# Poisson's ratio, shear modulus, volume per atom and bulk modulus of crystals that contain indium

This table holds calculated Poisson's ratio, shear modulus, volume per atom and bulk modulus for 14 crystals that contain indium. The method is PBEsol, and the program is CP2K.

| crystal | Poisson's ratio | shear modulus (GPa) | volume per atom (Å³) | bulk modulus (GPa) |
|---|---|---|---|---|
| In2AsN (P-4m2) | 0.36 | 24.95 | 21.60 | 80.6 |
| YInN2 (R-3m) | 0.29 | 83.48 | 13.54 | 168.9 |
| GaInN2 (P4/mmm) | 0.25 | 112.94 | 11.40 | 188.9 |
| Li2InSbSe4 (I-4m2) | 0.23 | 30.54 | 22.36 | 47.3 |
| In3IBr2 (P-6m2) | 0.39 | 4.37 | 35.88 | 18.1 |
| Li2AlInTe4 (I-4) | 0.32 | 11.08 | 31.50 | 27.0 |
| InAs (wurtzite) | 0.30 | 24.48 | 28.80 | 54.3 |
| InAs (zinc blende) | 0.30 | 25.67 | 28.93 | 54.0 |
| AlGaIn2O6 (R3) | 0.31 | 81.07 | 11.06 | 189.7 |
| InTlSeS (R3m) | 0.30 | 22.95 | 25.12 | 50.2 |
| LiInSe2 (I4_1/amd) | 0.22 | 29.06 | 21.98 | 42.7 |
| InN (rock salt) | 0.25 | 102.94 | 12.81 | 174.5 |
| YIn3N4 (Pm-3m) | 0.24 | 103.01 | 13.30 | 166.4 |
| InSb (zinc blende) | 0.29 | 20.07 | 35.65 | 41.1 |

The bulk modulus ranges from 18.1 GPa for In3IBr2 up to 189.7 GPa for AlGaIn2O6. Crystals with a larger volume per atom mostly have a lower bulk modulus.

InAs (wurtzite) and LiInSe2 go against this. InAs (wurtzite) has the larger volume per atom, 28.80 Å³ to 21.98 Å³, while its bulk modulus of 54.3 GPa is higher than the 42.7 GPa of LiInSe2. Averaged over the 5 crystals that contain nitrogen, the bulk modulus is 155.9 GPa. Over the remaining ones it is 58.3 GPa.